A table of minimum optical phonon frequency, mean nearest-neighbour distance, elastic constant C44 and transverse speed of sound for crystals that contain cadmium

What this table holds is the minimum optical phonon frequency, mean nearest-neighbour distance, elastic constant C44 and transverse speed of sound of 11 crystals that contain cadmium. None of it is measured: every value comes from PET-MAD-S 1.6+D3(BJ) calculations run in UPET 0.3.1.

```
crystal      structure  min. optical phonon at Γ (cm⁻¹)  mean nearest-neighbour distance (Å)  C44 (GPa)  transverse speed of sound (km/s)
Cd2TeS            P3m1                            34.83                                2.606       11.4                               1.6
Zn2CdHgS4          R3m                            21.99                                2.391       16.0                               1.9
Zn2Cd3Te5          R3m                            21.06                                2.716       13.8                               1.7
Cd4Hg2TeS5        P3m1                            15.23                                2.554       11.4                               1.5
Zn2Cd3HgSe6       P3m1                            19.29                                2.545       14.7                               1.7
Ga2CdS4         spinel                            75.68                                2.464       52.1                               2.4
CdTe          wurtzite                            28.30                                2.821       10.5                               1.5
Mg3CdSeS3         P3m1                            42.22                                2.459       16.6                               2.4
MgCdHgS3          P3m1                            19.16                                2.492       13.1                               1.7
CdAg2SnTe4       I-42m                            25.60                                2.777       15.3                               1.3
V2CdO6           Fm-3m                          −450.30                                1.932       78.6                               4.4
```

There is a tendency here: where the transverse speed of sound is higher, the elastic constant C44 is usually higher too. The tendency does not hold for every pair. Cd2TeS has the higher transverse speed of sound (1.6 km/s against 1.3 km/s for CdAg2SnTe4), yet its elastic constant C44 of 11.4 GPa is lower than that of CdAg2SnTe4, at 15.3 GPa. If you run down the column, V2CdO6 has the highest elastic constant C44 at 78.6 GPa, and CdTe has the lowest at 10.5 GPa. If you split the table, the 5 crystals that contain tellurium come to a mean elastic constant C44 of 12.5 GPa, and the rest to 31.8 GPa.

If you see a minus sign in front of a phonon frequency here, read it as an imaginary frequency. That means the structure, as it stands, is not stable.